Using GPAW at the PBEsol level, we calculated the mean nearest-neighbour distance, ionisation energy, surface energy and minimum direct gap of 9 films with (11-20) faces that contain phosphorus. The results are tabulated below.

```
crystal	crystal structure	film	mean nearest-neighbour distance (Å)	ionisation energy (eV)	surface energy (J/m²)	minimum direct gap (eV)
K4ZnAsP(11-20)	R3m	8.5 Å	2.77	2.874	0.331	0.3
AlP(11-20)	wurtzite	9.7 Å	2.34	5.806	0.910	1.8
CdSnP2(11-20)	P3m1	4.1 Å	2.44	5.570	0.438	1.7
GaP(11-20)	wurtzite	3.9 Å	2.31	5.845	0.663	2.0
Ga2AsP(11-20)	R3m	8.0 Å	2.36	5.095	0.778	1.0
BaSrPI(11-20)	R3m	6.9 Å	3.04	3.084	0.639	0.8
Al3AsPN(11-20)	P3m1	7.3 Å	2.11	5.321	0.428	1.3
Cd2PI(11-20)	P3m1	4.3 Å	2.53	5.699	0.216	2.6
Hg2PBr(11-20)	R3m	4.3 Å	2.48	5.824	0.089	2.3
```

The minimum direct gap ranges from 0.3 eV for K4ZnAsP(11-20) to 2.6 eV for Cd2PI(11-20). As a rule, though not in every case, the ionisation energy is higher where the minimum direct gap is larger. For Cd2PI(11-20) and GaP(11-20) the pattern is reversed: Cd2PI(11-20) has the larger minimum direct gap (2.6 eV vs 2.0 eV) but the lower ionisation energy (5.699 eV vs 5.845 eV). For the 3 entries that contain arsenic, the mean minimum direct gap comes to 0.9 eV. For all other entries it is 1.9 eV.